This table holds calculated values for 7 crystals of space group Pmm2 that contain chlorine. It gives their band gap and formation energy. r2SCAN in VASP 6.6.1 was used.

| crystal | band gap (eV) | formation energy (eV/atom) |
|---|---|---|
| Cs2Ca2Br3Cl3 | 5.4 | -2.48 |
| Cs2Ba2Br3Cl3 | 4.8 | -2.48 |
| Cs2Pb2Br3Cl3 | 2.2 | -1.67 |
| Cs2Cd2Br3Cl3 | 1.7 | -1.67 |
| Cs2Sn2Br3Cl3 | 1.1 | -1.54 |
| CaMgAsCl | 0.2 | -1.47 |
| CsSnIBrCl | 0.7 | -1.40 |

The band gap and the formation energy tend to move in opposite directions. A larger band gap mostly goes with a lower formation energy. CsSnIBrCl is an exception. Its band gap is larger than that of CaMgAsCl (0.7 eV against 0.2 eV). But its formation energy is higher: -1.40 eV/atom against -1.47 eV/atom. The band gap ranges from 0.2 eV for CaMgAsCl to 5.4 eV for Cs2Ca2Br3Cl3.